Computed elastic constant C44, elastic constant C13 and maximum zone-centre phonon frequency without LO shift of crystals of three elements

The table below holds calculated values of elastic constant C44, elastic constant C13 and maximum zone-centre phonon frequency without LO shift for 7 crystals of three elements. All of them come from PBE runs in VASP 6.6.1.

```
crystal  structure  C44 (GPa)  C13 (GPa)  max. phonon at Γ, no LO shift (cm⁻¹)
KInBr2       P-3m1        8.0       11.1                                 121.7
TaNbTe8       P422       12.2        8.9                                 210.8
TiMoN          R3m       17.5      161.7                                 570.8
MgBeSe2     P6_3mc       19.3       32.7                                 533.5
BaPbO2      P4/mmm       35.2       47.0                                 269.4
SiSn3O8        R-3       89.5      103.4                                 686.0
ZrTa2N3      P-62m      153.5      137.2                                 699.8
```

The maximum zone-centre phonon frequency without LO shift peaks at 699.8 cm⁻¹ for ZrTa2N3 and bottoms out at 121.7 cm⁻¹ for KInBr2. The table shows a tendency for the elastic constant C44 to increase with the maximum zone-centre phonon frequency without LO shift. TiMoN breaks the pattern relative to BaPbO2. Its maximum zone-centre phonon frequency without LO shift is higher (570.8 cm⁻¹ against 269.4 cm⁻¹), and still its elastic constant C44 is lower (17.5 GPa against 35.2 GPa).